Calculated minimum direct gap and effective electron mass of crystals that contain bismuth

The table below lists the minimum direct gap and effective electron mass of 10 crystals that contain bismuth, calculated with r2SCAN+D3(BJ) in GPAW. The mean atomic mass is not a calculated result. It follows directly from the formula.

| crystal | structure | mean atomic mass (u) | minimum direct gap (eV) | electron mass (mₑ) |
|---|---|---|---|---|
| BiSbTe3 | P2/m | 142.71 | 0.470 | 0.1 |
| Bi2S3 | Pnnm | 102.83 | 0.849 | 0.2 |
| Bi2Se2ICl | Pmn2_1 | 123.04 | 1.982 | 0.4 |
| BiSbS2I2 | Pmn2_1 | 108.11 | 1.991 | 0.4 |
| Bi2BrClO2 | P4mm | 94.22 | 3.072 | 0.4 |
| CuBiTeCl2 | Cmcm | 94.21 | 1.399 | 0.4 |
| In5BiSe9 | Cm | 99.59 | 1.418 | 0.4 |
| AuBiCl4 | Cmmm | 91.29 | 1.275 | 0.5 |
| Bi2IClO2 | Pmn2_1 | 102.05 | 2.440 | 0.6 |
| Mg3Bi2S2Cl8 | C2/m | 55.91 | 2.354 | 1.0 |

As a rule, the larger the effective electron mass, the lower the mean atomic mass, though not without exceptions. CuBiTeCl2 and Bi2IClO2 break the rule: Bi2IClO2 has a larger effective electron mass (0.6 mₑ against 0.4 mₑ) and still a higher mean atomic mass (102.05 u against 94.21 u). Take the 6 crystals that contain chlorine. Their mean effective electron mass is 0.6 mₑ, against 0.3 mₑ for the others. Start with the extremes: the effective electron mass is largest for Mg3Bi2S2Cl8, at 1.0 mₑ, and smallest for BiSbTe3, at 0.1 mₑ.